This table holds the c-axis product of resistivity and mean free path and Fermi velocity that I calculated for 10 crystals of space group P-3m1. The calculations were done with PBEsol in VASP.

```
crystal	c-axis product of resistivity and mean free path (×10⁻¹⁶ Ω m²)	mean Fermi velocity (×10⁵ m/s)
LiTiTe2	64.7	3.1
LiTiSe2	40.6	3.5
Nb2C	18.6	2.9
TiGe	12.2	3.3
IrMo	11.0	4.8
NiCu	9.8	2.6
TaMoC2	9.3	3.9
Al2Co	7.6	4.6
TaVC2	7.5	3.4
Ni2Pd	5.5	2.6
```

Comparing the c-axis product of resistivity and mean free path with the Fermi velocity, I find no consistent pattern. With c-axis products of resistivity and mean free path of 7.6 ×10⁻¹⁶ Ω m² and 7.5 ×10⁻¹⁶ Ω m², Al2Co and TaVC2 are nearly alike in this respect, but not in Fermi velocity, which is 4.6 ×10⁵ m/s and 3.4 ×10⁵ m/s.